Results for point defects in crystals that contain aluminium: maximum shift of a host atom and outward shift of the neighbours

This table records the maximum shift of a host atom and outward shift of the neighbours obtained for 10 point defects in crystals that contain aluminium. All values were calculated with r2SCAN in GPAW 26.7.0.

```
crystal   crystal structure                                      defect  max. shift of a host atom (Å)  mean outward shift of neighbours (Å)
Al3SbAsP               P3m1                Sb vacancy, cell of 23 atoms                            0.4                                 -0.22
AlGa7As8                 Pm  As vacancy (site 6 of 6), cell of 31 atoms                            0.7                                 -0.20
MnAl2O4              spinel         Al-on-Mn antisite, cell of 28 atoms                            0.2                                 -0.18
Al2InBP4               P3m1  Al vacancy (site 1 of 2), cell of 31 atoms                            0.3                                 -0.15
Al5InAs6                 Cm  As vacancy (site 6 of 6), cell of 23 atoms                            0.7                                 -0.12
Al2GaAs3               P3m1  Al vacancy (site 2 of 2), cell of 23 atoms                            0.1                                 -0.09
Al2Rh                P4/mmm                Rh vacancy, cell of 23 atoms                            0.1                                 -0.03
Al2Ru                I4/mmm                Ru vacancy, cell of 26 atoms                            0.1                                 -0.03
AlGa2As3               Imm2         Al-on-Ga antisite, cell of 30 atoms                            0.0                                  0.00
YAl2            cubic Laves                 Y vacancy, cell of 23 atoms                            0.2                                  0.01
```

Crystals with a larger maximum shift of a host atom mostly had a smaller outward shift of the neighbours. Against this tendency, the outward shift of the neighbours of the Y vacancy in YAl2 (0.01 Å) was larger than that of the Al vacancy in Al2GaAs3 (-0.09 Å), even though its maximum shift of a host atom was larger (0.2 Å against 0.1 Å). The As vacancy in Al5InAs6 and the Al-on-Mn antisite in MnAl2O4 formed a further exception: the As vacancy in Al5InAs6 had the larger maximum shift of a host atom of the two (0.7 Å against 0.2 Å), yet its outward shift of the neighbours of -0.12 Å was larger than the -0.18 Å of the Al-on-Mn antisite in MnAl2O4.